Calculated bulk modulus and longitudinal speed of sound of crystals of space group Cmcm

For 13 crystals of space group Cmcm, the bulk modulus and longitudinal speed of sound were obtained from PBEsol calculations carried out with VASP, and the results are collected in the following table.

```
crystal   bulk modulus (GPa)  longitudinal speed of sound (km/s)
CsAgO                   22.3                               2.394
K2AuAs                  22.9                               2.731
LiAgS                   23.2                               2.732
SrPd                    43.6                               3.405
Li2SeO4                 54.4                               5.079
Al3Sb2As                70.9                               4.419
VInO4                   81.9                               5.421
VGaO4                  103.0                               6.374
Al2Ni                  131.2                               6.045
ZrSi                   152.0                               7.009
MgHf2O5                160.8                               5.835
CoRh                   232.6                               5.792
Ni2W                   281.0                               5.507
```

The bulk modulus ranges from 22.3 GPa for CsAgO to 281.0 GPa for Ni2W. A higher longitudinal speed of sound is usually accompanied by a higher bulk modulus in this table. Not every pair follows the trend. VGaO4, whose longitudinal speed of sound is higher than that of Ni2W (6.374 km/s versus 5.507 km/s), has a bulk modulus of 103.0 GPa, which is lower than the 281.0 GPa found for Ni2W. Similarly, whereas Al2Ni has a higher longitudinal speed of sound than CoRh (6.045 km/s and 5.792 km/s respectively), the bulk modulus of Al2Ni is lower than that of CoRh, with values of 131.2 GPa and 232.6 GPa. A similar longitudinal speed of sound does not imply a similar bulk modulus: VInO4 and Ni2W have longitudinal speeds of sound of 5.421 km/s and 5.507 km/s but bulk moduli of 81.9 GPa and 281.0 GPa.